**Band gaps of crystals that contain sulfur**

I calculated the band gaps of 10 crystals that contain sulfur with PBEsol. The program used was VASP. The results are collected in the table. Before these calculations, all structures were relaxed with r2SCAN. The mean atomic mass is not a calculated result. It follows directly from the chemical formula.

| crystal | structure | band gap (eV) | mean atomic mass (u) |
|---|---|---|---|
| AgGaS2 | I-42d | 1.0 | 60 |
| Hg4Te2SeS | P3m1 | 0.0 | 146 |
| ZrWSn2Se4S4 | C2/m | 0.0 | 80 |
| KAgGeS3 | P2_1 | 1.9 | 53 |
| NaAgGeS3 | P2_1 | 1.4 | 50 |
| Cd3Hg2Se2S3 | R3m | 0.0 | 99 |
| LaZnSbS | P4/nmm | 0.0 | 90 |
| KOs2S6 | Fd-3m | 0.0 | 68 |
| Zn5HgSe2S4 | Cm | 0.8 | 68 |
| Cs2MnS2 | Ibam | 1.2 | 77 |

When the mean atomic mass is higher, the band gap is usually smaller. Comparing Cs2MnS2 and KOs2S6 shows an exception. The mean atomic mass is higher for Cs2MnS2 (77 u) than for KOs2S6 (68 u). The band gap, however, is larger for Cs2MnS2 (1.2 eV) than for KOs2S6 (0.0 eV). The 3 crystals that contain silver have a mean band gap of 1.4 eV. The other crystals have a mean band gap of 0.3 eV.